## The work function and surface energy of films with (110) faces as calculated

Below are 15 films with (110) faces with their work function and surface energy. All values are calculated, with r2SCAN in GPAW.

```
crystal       crystal structure    film  work function (eV)  surface energy (J/m²)
HfTiN2(110)              P4/mmm   6.6 Å                2.32                   1.56
ScS(110)              rock salt   5.5 Å                2.73                   1.10
LiIn(110)             CsCl type   4.7 Å                3.58                   0.44
YIr(110)              CsCl type  19.1 Å                3.79                   1.62
ScZn(110)             CsCl type  14.0 Å                3.92                   1.47
NbFeSb(110)        half-Heusler  10.4 Å                4.09                   2.13
SnSe(110)             rock salt  18.9 Å                4.18                   0.31
TaAs(110)                I4_1md   3.6 Å                4.34                   1.84
In2Ge(110)         antifluorite   4.8 Å                4.37                   0.52
TiNbCu2(110)               P4mm   6.6 Å                4.40                   2.11
TaAlCu2(110)             P4/mmm   6.1 Å                4.43                   1.98
ZnNi(110)                P4/mmm   7.5 Å                4.56                   1.88
FeSi2(110)             fluorite   9.4 Å                4.81                   1.64
Ta(110)                     bcc  13.9 Å                4.82                   2.54
SrB6(110)                 Pm-3m   8.9 Å                4.91                   3.03
```

No crystal here has a work function above that of SrB6(110) (4.91 eV) or below that of HfTiN2(110) (2.32 eV). Crystals with a higher surface energy mostly have a larger work function as well. The tendency does not hold for HfTiN2(110) and SnSe(110). The surface energy of HfTiN2(110) is higher (1.56 J/m² against 0.31 J/m²), but its work function (2.32 eV) is smaller than that of SnSe(110) (4.18 eV).